We calculated the band gaps of 14 crystals of space group I-42d with PBE, using GPAW 26.7.0. The results are listed below. Before the calculations, each structure was relaxed using PBEsol. Mean atomic masses need no calculation of the kind above. They are read off the chemical formula.

| crystal | mean atomic mass (u) | band gap (eV) |
|---|---|---|
| SiTe2 | 94.43 | 0.85 |
| SiSe2 | 62.01 | 2.38 |
| LiAlTe2 | 72.28 | 2.61 |
| HfSi2N4 | 41.53 | 3.17 |
| SiO2 | 20.03 | 6.65 |
| SiS2 | 30.74 | 3.24 |
| SnSe2 | 92.22 | 1.14 |
| CdSnAs2 | 95.24 | 0.00 |
| CuAsSe2 | 74.10 | 0.21 |
| MgHfAs2 | 88.16 | 1.18 |
| GeSe2 | 76.86 | 1.39 |
| CdGeP2 | 61.75 | 0.89 |
| ZnCdTe2 | 108.25 | 0.99 |
| BeSiN2 | 16.28 | 3.56 |

- The band gap is largest for SiO2, at 6.65 eV, and smallest for CdSnAs2, at 0.00 eV.
- The mean atomic mass and the band gap tend to move in opposite directions: a higher mean atomic mass usually comes with a smaller band gap.
- GeSe2 and CdGeP2 run counter to this tendency. The mean atomic mass of GeSe2 (76.86 u) exceeds that of CdGeP2 (61.75 u), whereas the band gap of GeSe2 (1.39 eV) is larger than that of CdGeP2 (0.89 eV).
- Averaged over the 6 crystals that contain silicon, the band gap is 3.31 eV. For the rest it is 1.05 eV.